### Calculated effective electron mass, minimum direct gap and formation energy for crystals of four elements

This table holds calculated effective electron mass, minimum direct gap and formation energy for 9 crystals of four elements. The method is r2SCAN, and the program is VASP.

```
crystal      structure  electron mass (mₑ)  minimum direct gap (eV)  formation energy (eV/atom)
Cs2SnI5Br         I4mm                0.28                     0.55                     -1.2852
AlGa3Sb2As2       Pmm2                0.05                     0.57                     -0.3327
Al4GaP4N          Imm2                0.24                     1.02                     -0.6955
Al4GaSb4As          Cm                0.23                     1.17                     -0.3079
TiCd2SiO6        Fm-3m                0.24                     1.20                     -2.2913
LaAlPbO4          I4mm                0.55                     2.77                     -2.8660
LaLuAl2O6       P2_1/c                1.46                     3.85                     -3.4094
KSeCN             Pbcm                0.84                     4.20                     -0.4494
Li4HfCO6            C2                1.55                     4.99                     -2.4158
```

The formation energy ranges from -3.4094 eV/atom for LaLuAl2O6 up to -0.3079 eV/atom for Al4GaSb4As. Crystals with a higher formation energy mostly have a smaller effective electron mass. TiCd2SiO6 and KSeCN are one counterexample. The formation energy of KSeCN (-0.4494 eV/atom) is higher than that of TiCd2SiO6 (-2.2913 eV/atom), but the effective electron mass of KSeCN (0.84 mₑ) is larger than that of TiCd2SiO6 (0.24 mₑ). Split the table: 4 crystals contain oxygen. Their mean formation energy is -2.7456 eV/atom, against -0.6141 eV/atom for the rest.